Calculated values: work function and mean nearest-neighbour distance of films with (001) faces

For 6 films with (001) faces, the work function and mean nearest-neighbour distance given below were calculated with PBE using GPAW.

```
crystal	crystal structure	film	work function (eV)	mean nearest-neighbour distance (Å)
In(001)	I4/mmm	6.9 Å	4.09	3.3526
AgAuPd(001)	–	9 Å, Au at the surface	5.02	2.8196
Al2CuAg2(001)	C2/m	9.3 Å	4.17	2.6543
CoGe(001)	P2_13	13.9 Å	4.51	2.3751
NiSi(001)	–	8 Å, Si at the surface	4.52	2.2814
V2NiB3(001)	–	9 Å, Ni at the surface	5.22	1.9503
```

A larger mean nearest-neighbour distance tends to go with a smaller work function, although not in every case. AgAuPd(001) has a larger mean nearest-neighbour distance than CoGe(001) (2.8196 Å against 2.3751 Å), yet its work function is larger, at 5.02 eV against 4.51 eV. V2NiB3(001) shows the largest work function in the table (5.22 eV), while In(001) shows the smallest work function (4.09 eV).